For 12 crystals of space group P-3m1, the table shows minimum direct gap and formation energy. These are results of rev-vdW-DF2 calculations run in Quantum ESPRESSO 7.5.

```
crystal,minimum direct gap (eV),formation energy (eV/atom)
HfPtS4,1.251,-1.1066
ZnHgS2,0.389,-0.3639
ZrSnSe4,0.793,-0.8709
GeAs4Te6S,0.383,-0.0466
Ge3I4Br2,1.247,-0.6738
Ge2Bi2Se5,0.322,-0.3221
MgB2H8,4.697,-0.1122
GeSiC2,1.497,0.5057
PtSnS4,1.287,-0.4863
CdBi4Te7,0.298,-0.2521
SiSnC2,1.028,0.8379
HfSnS4,1.550,-1.1243
```

There is no clear relation between the minimum direct gap and the formation energy in this table. At the top of the range in formation energy stands SiSnC2, with 0.8379 eV/atom. At the bottom stands HfSnS4, with -1.1243 eV/atom.